**Crystals of space group Pm: calculated shear modulus and volume per atom**

We calculated the shear modulus and volume per atom of 7 crystals of space group Pm with PET-OMAD-S in UPET. The results are collected in the table below.

| crystal | shear modulus (GPa) | volume per atom (Å³) |
|---|---|---|
| Hf2Ta3V3C8 | 166.72 | 10.53 |
| AlGa2In5P8 | 33.09 | 23.40 |
| PtIrSiGe | 74.52 | 15.07 |
| Mg5Zn5AgAu | 23.39 | 17.57 |
| Pt3WSi4 | 68.95 | 14.82 |
| Si4GeSn3 | 29.19 | 25.34 |
| Zn8TeSe3S4 | 29.40 | 21.39 |

As a rule of thumb for this table, the higher the shear modulus, the smaller the volume per atom. Not every pair of crystals follows it. AlGa2In5P8 and Mg5Zn5AgAu do not follow this tendency. AlGa2In5P8 has the higher shear modulus (33.09 GPa against 23.39 GPa), but its volume per atom is larger (23.40 Å³ against 17.57 Å³). The volume per atom is largest for Si4GeSn3, at 25.34 Å³, and smallest for Hf2Ta3V3C8, at 10.53 Å³. Some of these crystals exist only on paper. Calculations like these do not show which of them can be made.